# Table of maximum atomic spin moments for crystals of space group Pmmm

For 11 crystals of space group Pmmm I calculated the maximum atomic spin moments with PBE, running the calculations in Quantum ESPRESSO 7.5. The results are in the table that follows. The mean atomic mass is given by the formula and does not depend on the calculations.

```
crystal      max. spin moment of an atom (μB)  mean atomic mass (u)
Cr3GeO8                                 1.782                 29.72
Cr3SnO8                                 1.798                 33.56
SrFeSO                                  2.761                 47.88
CdFeO2                                  3.443                 50.06
Mn2Fe3Ni7                               3.116                 57.36
Fe3Co2Ni7                               2.885                 58.02
MnFe2Ni7Ru2                             2.816                 64.97
Fe3Ni4Hg                                2.847                 75.36
TiFeNiPt                                2.211                 89.37
NiPdPt2                                 0.873                138.82
FePt2Re                                 2.779                158.05
```

Knowing the maximum atomic spin moment of a crystal in this table tells me little about its mean atomic mass. The mean maximum atomic spin moment is 2.857 μB for the 8 crystals that contain iron and 1.484 μB for all other crystals here. The maximum atomic spin moment ranges from 0.873 μB for NiPdPt2 to 3.443 μB for CdFeO2. MnFe2Ni7Ru2 and FePt2Re have nearly the same maximum atomic spin moment, 2.816 μB and 2.779 μB, but clearly different mean atomic masses: 64.97 u and 158.05 u.